The table lists the Young's modulus, effective electron mass and band gap of 12 crystals of three elements. All values were calculated with GFN1-xTB in tblite.

| crystal | structure | Young's modulus (GPa) | electron mass (mₑ) | band gap (eV) |
|---|---|---|---|---|
| B4P3N | P6_3mc | 385 | 0.97 | 2.313 |
| ZnAg6Cl8 | Fm-3m | 35 | 0.72 | 2.064 |
| MgAg6Cl8 | Fm-3m | 36 | 0.69 | 1.983 |
| Ag3Br2Cl | P-3m1 | 26 | 0.66 | 1.771 |
| Si2PbN4 | P2_1/m | 116 | 0.62 | 0.987 |
| Ag2ICl | R-3m | 34 | 0.51 | 1.503 |
| Ag3IBr2 | P-3m1 | 32 | 0.49 | 1.686 |
| Si2PbN4 | Cc | 167 | 0.48 | 1.458 |
| Si3PbC4 | Pmm2 | 280 | 0.39 | 1.787 |
| B3As2N | Cmc2_1 | 410 | 0.34 | 2.846 |
| Si2PbN4 | Imma | 314 | 0.27 | 0.580 |
| NaAg3I4 | P-43m | 19 | 0.27 | 2.885 |

Knowing the Young's modulus of a crystal here does not help predict its effective electron mass. The highest Young's modulus belongs to B3As2N (410 GPa). The lowest Young's modulus belongs to NaAg3I4 (19 GPa). Mean Young's modulus: 30 GPa for the 6 crystals that contain silver, 279 GPa for the others.